This table holds calculated maximum atomic spin moment and volume per atom for 17 crystals that contain iron, obtained with PBEsol in the unnamed code. The mean atomic mass came from the formula, not from the calculations.

```
crystal      structure  max. spin moment of an atom (μB)  mean atomic mass (u)  volume per atom (Å³)
Fe3CoNiPd           Cm                              2.69                    65                  11.6
CrFeSe2          P-3m1                              2.75                    66                  16.1
FeCoB2           I-4m2                              1.43                    34                   7.7
Zr2HfTaFe8        P3m1                              1.55                    82                  13.4
Cs4Fe2S5            Cm                              2.94                    73                  37.3
FeCoPt6         I4/mmm                              3.21                   161                  14.2
Fe2Co3Ni3         Pmmm                              2.70                    58                  10.6
Fe3Ni8Au          Pmmm                              2.91                    70                  11.2
Fe5Co2Ni3         P2/m                              2.52                    57                  10.8
Fe4Pt           I4/mmm                              2.74                    84                  12.1
LuFeBC            P4mm                              1.35                    63                  11.2
Fe2SnPbO6       P4/mmm                              2.53                    53                  10.9
Fe3Ag       Cu3Au type                              2.54                    69                  12.6
Fe2CoPt2          I4mm                              2.94                   112                  12.9
FePd6Pt           Cmcm                              3.33                   111                  14.4
Fe2CoPd2          I4mm                              2.99                    77                  12.7
Fe3Co5Pt8         Amm2                              2.93                   126                  13.1
```

As a tendency, crystals with a higher mean atomic mass also showed a larger maximum atomic spin moment. One exception was Zr2HfTaFe8: its mean atomic mass was higher than that of CrFeSe2 (82 u against 66 u), yet its maximum atomic spin moment was smaller (1.55 μB against 2.75 μB).